Calculated density and basal-plane lattice thermal conductivity at 300 K of crystals of space group R3m

The table lists the calculated density and basal-plane lattice thermal conductivity at 300 K of 11 crystals of space group R3m, obtained with r2SCAN in VASP 6.6.1.

| crystal | density (g/cm³) | basal-plane lattice thermal conductivity at 300 K (W/(m K)) |
|---|---|---|
| AlInSbAs | 4.86 | 22.2 |
| GaSiP | 3.53 | 63.3 |
| Al3In2As3P2 | 4.14 | 27.4 |
| GeTe | 5.95 | 4.1 |
| Zn2HgS3 | 5.48 | 2.7 |
| Zn2BeS3 | 3.66 | 19.2 |
| InSiP | 4.06 | 42.2 |
| Si7Sn | 3.01 | 64.0 |
| Si7Ge | 2.74 | 88.8 |
| Ga2SbAs | 5.41 | 24.8 |
| AlSiP | 2.33 | 93.2 |

In most cases the density is lower where the basal-plane lattice thermal conductivity at 300 K is higher. Al3In2As3P2 departs from this: its basal-plane lattice thermal conductivity at 300 K is higher than that of Zn2BeS3 (27.4 W/(m K) against 19.2 W/(m K)), yet its density is higher (4.14 g/cm³ against 3.66 g/cm³). For the 5 crystals that contain silicon, the mean basal-plane lattice thermal conductivity at 300 K is 70.3 W/(m K), against 16.7 W/(m K) for the others.